# Crystals that contain manganese, computed net spin moments per atom

Below are net spin moments per atom of 8 crystals that contain manganese. The values come from WC calculations run in SIESTA. Before this step, each structure was relaxed with PBE. The mass column is derived from the formula alone.

```
crystal    structure  mean atomic mass (u)  net moment per atom (μB)
Mn5Ga3      P6_3/mcm                  60.5                      1.81
MnCoNiS4        Imma                  43.0                      0.34
Mn5Sn3      P6_3/mcm                  78.9                      1.92
Sr2ZrMnO6     P4/mmm                  41.7                      0.30
MnGeSn        P4/nmm                  82.1                      0.96
Mn2NiS4       spinel                  42.4                      0.72
Mn5Ge3      P6_3/mcm                  61.6                      1.70
Mn5Si3      P6_3/mcm                  44.9                      1.45
```

Net spin moment per atom is largest for Mn5Sn3, at 1.92 μB, and smallest for Sr2ZrMnO6, at 0.30 μB. Mean atomic mass and net spin moment per atom tend to rise together: where mean atomic mass is higher, net spin moment per atom is usually larger.

MnGeSn and Mn5Ga3 go against this tendency. MnGeSn has the higher mean atomic mass (82.1 u against 60.5 u), yet its net spin moment per atom is smaller: 0.96 μB against 1.81 μB. In the series Mn5Si3 1.45 μB, Mn5Ge3 1.70 μB, Mn5Sn3 1.92 μB, each step down the group gives a higher value of net spin moment per atom.